Here are the electron affinity, minimum direct gap and ionisation energy I calculated for 7 films with (010) faces that contain oxygen, using PBE as implemented in VASP 6.6.1. For the structures, I took the ones previously relaxed with PBEsol.

<table>
<tr><th>crystal</th><th>crystal structure</th><th>film</th><th>electron affinity (eV)</th><th>minimum direct gap (eV)</th><th>ionisation energy (eV)</th></tr>
<tr><td>GeSnO4(010)</td><td>Cmmm</td><td>9.8 Å</td><td>6.155</td><td>1.01</td><td>7.1</td></tr>
<tr><td>Ge2N2O(010)</td><td>Cmc2_1</td><td>5.8 Å</td><td>4.848</td><td>1.54</td><td>6.4</td></tr>
<tr><td>V2O5(010)</td><td>Pmmn</td><td>5.8 Å</td><td>5.043</td><td>1.89</td><td>6.6</td></tr>
<tr><td>ZrO2(010)</td><td>P2_1/c</td><td>7.8 Å</td><td>1.619</td><td>2.02</td><td>3.6</td></tr>
<tr><td>CdPbO2(010)</td><td>P2_1/m</td><td>8.0 Å</td><td>2.976</td><td>2.20</td><td>5.1</td></tr>
<tr><td>La3YO6(010)</td><td>Cm</td><td>7.7 Å</td><td>1.295</td><td>2.85</td><td>4.1</td></tr>
<tr><td>HfTiO4(010)</td><td>P2_12_12</td><td>10.2 Å</td><td>3.857</td><td>2.89</td><td>6.7</td></tr>
</table>

HfTiO4(010) comes out with the largest minimum direct gap in the table (2.89 eV), and GeSnO4(010) with the smallest minimum direct gap (1.01 eV). The minimum direct gap tends to move opposite to the electron affinity, in the sense that crystals whose electron affinity is larger mostly have a smaller minimum direct gap. Not every pair fits, though. HfTiO4(010) has an electron affinity of 3.857 eV and ZrO2(010) one of 1.619 eV, so HfTiO4(010) is the one with the larger electron affinity, and still its minimum direct gap of 2.89 eV is larger than the 2.02 eV of ZrO2(010).